We run PBE calculations in VASP on 10 nickel vacancies and collect their outward shift of the neighbours, maximum shift of a host atom and density of states near the Fermi level in the table below.

| crystal | crystal structure | defect | mean outward shift of neighbours (Å) | max. shift of a host atom (Å) | DOS within 0.4 eV of the Fermi level (states/eV per atom) |
|---|---|---|---|---|---|
| NiSi2 | fluorite | Ni vacancy, cell of 23 atoms | -0.084 | 0.16 | 0.3 |
| NiB | Cmcm | Ni vacancy, cell of 23 atoms | -0.005 | 0.09 | 0.3 |
| Al5Ni2 | P6_3/mmc | Ni vacancy (9-fold site), cell of 27 atoms | -0.046 | 0.15 | 0.4 |
| Zn2AlNi3 | P4/mmm | Ni vacancy (14-fold site), cell of 23 atoms | -0.028 | 0.06 | 0.5 |
| NiSb2 | Pnnm | Ni vacancy, cell of 23 atoms | -0.045 | 0.07 | 0.5 |
| Ni2P | P-62m | Ni vacancy (11-fold site), cell of 26 atoms | 0.006 | 0.07 | 0.5 |
| Ni2B | I4/mcm | Ni vacancy, cell of 23 atoms | -0.031 | 0.14 | 0.6 |
| CoNiSi | half-Heusler | Ni vacancy, cell of 23 atoms | -0.353 | 0.72 | 1.1 |
| KNi2Se2 | I4/mmm | Ni vacancy, cell of 24 atoms | 0.019 | 0.05 | 1.1 |
| Ni | fcc | Ni vacancy, cell of 26 atoms | -0.028 | 0.03 | 1.5 |

If we compare any two crystals, the one with the larger outward shift of the neighbours most often has the smaller maximum shift of a host atom. Take the Ni vacancy in Ni2P and the Ni vacancy in Ni. The outward shift of the neighbours of the Ni vacancy in Ni2P is larger, 0.006 Å against -0.028 Å, but its maximum shift of a host atom, 0.07 Å, is larger than that of the Ni vacancy in Ni, 0.03 Å.